We calculated the density and minimum direct gap of 18 crystals that contain germanium with r2SCAN, using the unnamed code, and list them in the following table.

```
crystal            structure  density (g/cm³)  minimum direct gap (eV)
GeBi2Te3Se              Imm2             6.74                    0.199
Ca3GeS                 Pm-3m             2.61                    0.299
Si3Ge4Sn               P-4m2             4.46                    0.491
Mg2GeSnSe6                R3             5.03                    0.509
Si2GeSn                 P31m             4.27                    0.609
GeSn4Te5                  I4             6.22                    0.660
IrGeP                 Pmn2_1            10.29                    0.687
SiGe5                   Imm2             4.85                    0.931
Be2GeSnAs4               I-4             5.03                    1.227
ZnGePbSe4                I-4             5.26                    1.315
Cs2Ge2O3                R-3m             4.58                    1.450
TiGeO3      cubic perovskite             4.89                    2.465
ZrGeO3                  P4mm             5.01                    2.543
HfGe3O8                P-42m             7.19                    2.594
ZnGeO3                  Pnma             6.67                    2.761
ZrGeO4                P4/nbm             6.10                    4.203
HfGeO4                  C2/m             6.82                    4.527
GeC2O6                    C2             3.99                    5.740
```

Knowing the density of a crystal here says little about its minimum direct gap. The density of GeBi2Te3Se (6.74 g/cm³) is close to that of ZnGeO3 (6.67 g/cm³), yet their minimum direct gap values differ clearly (0.199 eV and 2.761 eV).